## Calculated band gaps for crystals of three elements

This record gives calculated band gaps for 11 crystals of three elements. The calculations were run in VASP with mBJ. The crystal structures had been relaxed with PBE beforehand. No calculation was needed for the mean atomic mass, which followed from the formula.

| crystal | band gap (eV) | mean atomic mass (u) |
|---|---|---|
| GeSnS2 (R-3m) | 0.2 | 63.86 |
| W2MoO9 (Cmmm) | 1.1 | 50.64 |
| Ga2AsP (P-4m2) | 1.9 | 61.34 |
| Fe3PO7 (R3m) | 2.2 | 28.23 |
| Zr3Sn3N8 (R-3m) | 2.7 | 52.99 |
| TiSiO4 (P-42_1m) | 2.9 | 23.32 |
| LiNbO3 (R-3c) | 3.2 | 29.57 |
| HfSn3O8 (Cmmm) | 3.4 | 55.22 |
| CsAgF2 (R-3m) | 4.0 | 69.69 |
| ZrSiO4 (P2) | 6.0 | 30.55 |
| Ca3PbF8 (Cmmm) | 6.6 | 39.95 |

The band gap was largest for Ca3PbF8 (6.6 eV) and smallest for GeSnS2 (0.2 eV). The band gap did not follow the mean atomic mass in any evident way.